# Surface energy and mean nearest-neighbour distance of films with (10-11) faces

For 20 films with (10-11) faces, the surface energy and mean nearest-neighbour distance were calculated with EAM using LAMMPS, and the results are given below.

| crystal | crystal structure | film | surface energy (J/m²) | mean nearest-neighbour distance (Å) |
|---|---|---|---|---|
| FeNi(10-11) | R-3m | 6.4 Å | 1.74 | 2.474 |
| Al4Ag(10-11) | R-3m | 10.0 Å | 1.06 | 2.776 |
| AlAg(10-11) | R-3m | 7.7 Å | 1.05 | 2.790 |
| Al3Ni2(10-11) | R-3m | 4.7 Å | 1.65 | 2.472 |
| MgAl2(10-11) | P-3m1 | 10.1 Å | 0.69 | 2.882 |
| Ag3Au2(10-11) | R-3m | 9.9 Å | 1.09 | 2.775 |
| AlCu(10-11) | R-3m | 4.8 Å | 1.28 | 2.454 |
| Ag6Au7(10-11) | R-3m | 13.9 Å | 0.90 | 2.732 |
| Cu3Pt2(10-11) | R-3m | 9.2 Å | 2.16 | 2.534 |
| Ag2Pd7(10-11) | P-31m | 10.6 Å | 1.58 | 2.701 |
| AgAu(10-11) | R-3m | 5.0 Å | 1.03 | 2.731 |
| Ru(10-11) | hcp | 10.2 Å | 2.98 | 2.645 |
| NiCu4(10-11) | R-3m | 4.3 Å | 2.40 | 2.447 |
| Pd4Mo(10-11) | R-3m | 7.1 Å | 1.75 | 2.655 |
| Cu4Au(10-11) | R-3m | 9.2 Å | 1.42 | 2.515 |
| AlNi(10-11) | P6/mmm | 4.8 Å | 1.79 | 2.434 |
| FeCu4(10-11) | R-3m | 6.6 Å | 1.67 | 2.451 |
| AlCu4(10-11) | R-3m | 9.2 Å | 1.35 | 2.513 |
| Ag(10-11) | P6_3/mmc | 4.2 Å | 0.69 | 2.828 |
| Ni3Au2(10-11) | R-3m | 7.0 Å | 1.35 | 2.507 |

Crystals with a higher surface energy tend to have a smaller mean nearest-neighbour distance. An exception to this tendency is Pd4Mo(10-11): its surface energy is higher than that of AlCu(10-11) (1.75 J/m² against 1.28 J/m²), yet its mean nearest-neighbour distance is larger (2.655 Å against 2.454 Å). When the table is divided into the 7 crystals that contain silver and the rest, mean values of the surface energy of 1.06 J/m² and 1.71 J/m² are found.